For 11 crystals that contain germanium, the table gives the minimum optical phonon frequency, formation energy and mean nearest-neighbour distance as calculated with PET-MAD-S 1.6+D3(BJ). The calculations were run in UPET. The mean atomic mass in the table is not a result of the calculations. It follows directly from the chemical formula.

<table>
<tr><th>crystal</th><th>mean atomic mass (u)</th><th>min. optical phonon at Γ (cm⁻¹)</th><th>formation energy (eV/atom)</th><th>mean nearest-neighbour distance (Å)</th></tr>
<tr><td>GeSnSb4Te8 (Cm)</td><td>121.37</td><td>33.93</td><td>−0.15</td><td>2.9715</td></tr>
<tr><td>Ru4Ge3Sn (R3)</td><td>92.61</td><td>101.71</td><td>−0.21</td><td>2.4726</td></tr>
<tr><td>Ru4Ge3C (R3)</td><td>79.27</td><td>122.33</td><td>0.02</td><td>2.1727</td></tr>
<tr><td>SrLi2HfGe2 (P-62m)</td><td>70.88</td><td>80.35</td><td>−0.57</td><td>2.7356</td></tr>
<tr><td>BaScGeH (P-6m2)</td><td>63.98</td><td>46.23</td><td>−0.72</td><td>2.5343</td></tr>
<tr><td>Ge4SeS7 (P3m1)</td><td>49.49</td><td>20.40</td><td>−0.35</td><td>2.4193</td></tr>
<tr><td>SiGe5N8 (F-43m)</td><td>35.95</td><td>155.03</td><td>−0.29</td><td>1.8712</td></tr>
<tr><td>MoGeN2F4 (Amm2)</td><td>34.07</td><td>63.13</td><td>−1.64</td><td>1.7621</td></tr>
<tr><td>CaGeF4 (P4/nmm)</td><td>31.45</td><td>−134.04</td><td>−3.17</td><td>2.1096</td></tr>
<tr><td>MgGeN2 (R-3m)</td><td>31.24</td><td>230.78</td><td>−0.61</td><td>2.0619</td></tr>
<tr><td>TiSi4GeN8 (F-43m)</td><td>24.64</td><td>267.37</td><td>−1.08</td><td>1.8751</td></tr>
</table>

In this table, a higher mean atomic mass mostly goes along with a higher formation energy. SiGe5N8 and SrLi2HfGe2 are one counterexample. The mean atomic mass of SrLi2HfGe2 (70.88 u) is higher than that of SiGe5N8 (35.95 u), but the formation energy of SrLi2HfGe2 (−0.57 eV/atom) is lower than that of SiGe5N8 (−0.29 eV/atom).

Likewise, MoGeN2F4 has a higher mean atomic mass than MgGeN2 (34.07 u and 31.24 u), while its formation energy is lower than that of MgGeN2 (−1.64 eV/atom and −0.61 eV/atom). The two ends of the formation energy column are Ru4Ge3C, whose value of 0.02 eV/atom is the highest, and CaGeF4, whose value of −3.17 eV/atom is the lowest. Compare CaGeF4 and MgGeN2: the mean atomic mass is nearly equal (31.45 u and 31.24 u), yet the formation energy differs clearly (−3.17 eV/atom and −0.61 eV/atom). Negative entries in the phonon frequency table represent imaginary frequencies. Where such a value appears, the structure is not stable in the form given.